Static permittivity, refractive index and band gap of crystals that contain magnesium

The table lists static permittivity, refractive index and band gap for 7 crystals that contain magnesium, calculated with PBE in VASP 6.6.1.

| crystal | structure | static relative permittivity | long-wavelength refractive index | band gap (eV) |
|---|---|---|---|---|
| Ba3MgNb2O9 | P-3m1 | 51.0 | 2.197 | 2.784 |
| MgCN2 | R-3m | 8.8 | 1.822 | 3.748 |
| MgBeO2 | Cm | 10.2 | 1.758 | 4.321 |
| Mg2TiO4 | spinel | 10.3 | 1.936 | 4.359 |
| BaNa2MgPNO8 | P3 | 11.5 | 1.692 | 4.416 |
| MgAl2O4 | spinel | 8.5 | 1.752 | 5.128 |
| MgF2 | Pbcn | 5.8 | 1.409 | 7.036 |

Of all entries, MgF2 has the largest band gap and Ba3MgNb2O9 the smallest band gap, at 7.036 eV and 2.784 eV. On the whole, the band gap is smaller where the refractive index is higher. The trend does not hold for Mg2TiO4 and MgCN2. Mg2TiO4 has the higher refractive index, 1.936 against 1.822, but its band gap is larger, 4.359 eV against 3.748 eV.

With PBE, calculated band gaps tend to be smaller than measured values.